I ran PBE calculations in VASP 6.6.1 for 9 point defects in crystals that contain silicon, and the table gives their gap between filled and empty levels and outward shift of the neighbours.

```json
[
  {"crystal": "Co4Si3Ge", "crystal structure": "R3", "defect": "Si-on-Co antisite (next to 6 Co, 1 Ge and 6 Si), cell of 32 atoms", "gap between filled and empty levels (eV)": 0.000, "mean outward shift of neighbours (Å)": 0.018},
  {"crystal": "Ni2SiO4", "crystal structure": "spinel", "defect": "Si-on-Ni antisite, cell of 28 atoms", "gap between filled and empty levels (eV)": 0.000, "mean outward shift of neighbours (Å)": -0.228},
  {"crystal": "Si2GeSn", "crystal structure": "Pmm2", "defect": "Ge vacancy, −2.4% biaxial strain in the (001) plane, cell of 31 atoms", "gap between filled and empty levels (eV)": 0.000, "mean outward shift of neighbours (Å)": -0.324},
  {"crystal": "Mg2SiO4", "crystal structure": "spinel", "defect": "Mg vacancy, cell of 27 atoms", "gap between filled and empty levels (eV)": 0.000, "mean outward shift of neighbours (Å)": 0.096},
  {"crystal": "Si3Ge3N8", "crystal structure": "Pm", "defect": "Si vacancy (site 3 of 3), cell of 27 atoms", "gap between filled and empty levels (eV)": 0.000, "mean outward shift of neighbours (Å)": 0.138},
  {"crystal": "Si3Ge2SnN8", "crystal structure": "Pm", "defect": "Si vacancy (site 1 of 3), cell of 27 atoms", "gap between filled and empty levels (eV)": 0.139, "mean outward shift of neighbours (Å)": -0.373},
  {"crystal": "HfTiSi2O8", "crystal structure": "Cmmm", "defect": "O vacancy (next to 1 Hf, 1 O and 2 Si), cell of 23 atoms", "gap between filled and empty levels (eV)": 0.207, "mean outward shift of neighbours (Å)": 0.170},
  {"crystal": "Si2GeSnO8", "crystal structure": "Cmmm", "defect": "Ge-on-Si antisite, cell of 24 atoms", "gap between filled and empty levels (eV)": 2.060, "mean outward shift of neighbours (Å)": 0.075},
  {"crystal": "ZrSiO4", "crystal structure": "F-43m", "defect": "O vacancy, cell of 23 atoms", "gap between filled and empty levels (eV)": 3.224, "mean outward shift of neighbours (Å)": -0.305}
]
```

In this set, the O vacancy in HfTiSi2O8 has the largest outward shift of the neighbours and the Si vacancy in Si3Ge2SnN8 the smallest outward shift of the neighbours, with values of 0.170 Å and −0.373 Å. Knowing the outward shift of the neighbours of a crystal in this set says little about its gap between filled and empty levels. Crystals that contain tin (3 of them) average −0.207 Å in outward shift of the neighbours, while the others average −0.018 Å.